### Tabulated density of states near the Fermi level and mean nearest-neighbour distance for films that contain hafnium

The density of states near the Fermi level and mean nearest-neighbour distance of 17 films that contain hafnium were calculated with PBE by means of CP2K. The values are reported in the table below.

```
crystal             crystal structure                     film  DOS within 0.2 eV of the Fermi level (states/eV per atom)  mean nearest-neighbour distance (Å)
Hf3Sb(0001)                  P6_3/mmc                    7.7 Å                                                        1.1                                3.067
HfCo2Si2(100)                  I4/mmm                    3.7 Å                                                        0.8                                2.323
ZrHf2Ni3(010)                       –  15 Å, Zr at the surface                                                        0.7                                2.616
HfNi(010)                           –  15 Å, Hf at the surface                                                        0.7                                2.616
Hf2Ti2PtSi6Ge(100)                  –   9 Å, Pt at the surface                                                        0.6                                2.553
HfTiN2(110)                    P4/mmm                    4.3 Å                                                        0.5                                2.132
HfWO4(010)                       Cmmm                    3.5 Å                                                        0.5                                1.991
HfAlAu4(110)                        –   9 Å, Hf at the surface                                                        0.4                                2.739
Hf2Si3Ge(100)                      C2                    8.8 Å                                                        0.4                                2.610
ZrHfN2(110)                    P4/mmm                    9.1 Å                                                        0.4                                2.212
HfTiNi2Si4(100)                     –   8 Å, Hf at the surface                                                        0.4                                2.413
Hf3Nb2Ge10(001)                     –   9 Å, Nb at the surface                                                        0.4                                2.662
Zr3Hf2Si10(001)                     –   9 Å, Hf at the surface                                                        0.4                                2.541
HfSi(010)                        Pnma                    5.6 Å                                                        0.4                                2.539
HfGe2(001)                          –   9 Å, Hf at the surface                                                        0.3                                2.682
HfTaO4(11-20)                    R-3m                    5.3 Å                                                        0.2                                2.062
HfC(001)                            –  12 Å, Hf at the surface                                                        0.1                                2.264
```

The largest mean nearest-neighbour distance in the table is found for Hf3Sb(0001) (3.067 Å), and the smallest mean nearest-neighbour distance for HfWO4(010) (1.991 Å). Within this set of crystals, the mean nearest-neighbour distance shows no evident dependence on the density of states near the Fermi level.